### Volume per atom and formation energy computed for a set of crystals that contain gold

The values of volume per atom and formation energy shown here for 17 crystals that contain gold were obtained from calculations with r2SCAN+rVV10, run in VASP 6.6.1.

```
crystal	structure	volume per atom (Å³)	formation energy (eV/atom)
Nb3Au2TeS6	P-62m	19.22	-0.939
LaAu	CsCl type	26.41	-0.839
HfAu2	I4/mmm	18.10	-0.620
Cu7AuO4	P2/m	13.29	-0.449
GaAuO2	P4mm	13.84	-0.371
Ti3Au	Cu3Au type	16.53	-0.268
AlCuAu2	I-4m2	15.01	-0.252
InAu3	Cu3Au type	18.21	-0.122
Nb3Au	Cmmm	17.81	-0.112
TaAu3	P4/mmm	17.31	-0.082
GaAuTe2	P-3m1	24.55	-0.053
Au3AsSeS2	Cm	22.45	-0.026
Au2Ge2Te5	P-3m1	25.27	-0.024
CdAuSn	P6_3/mmc	21.65	0.002
TaAu2	I4/mmm	17.19	0.028
InAuSb2	P3m1	31.19	0.066
AuO2	Fmmm	15.63	0.295
```

Among these crystals, InAuSb2 has the largest volume per atom, 31.19 Å³, and Cu7AuO4 has the smallest, 13.29 Å³. Within this set, there is no evident tendency linking formation energy with volume per atom. Of the crystals in the table, 3 contain oxygen. Their mean volume per atom is 14.25 Å³, against 20.78 Å³ for the others.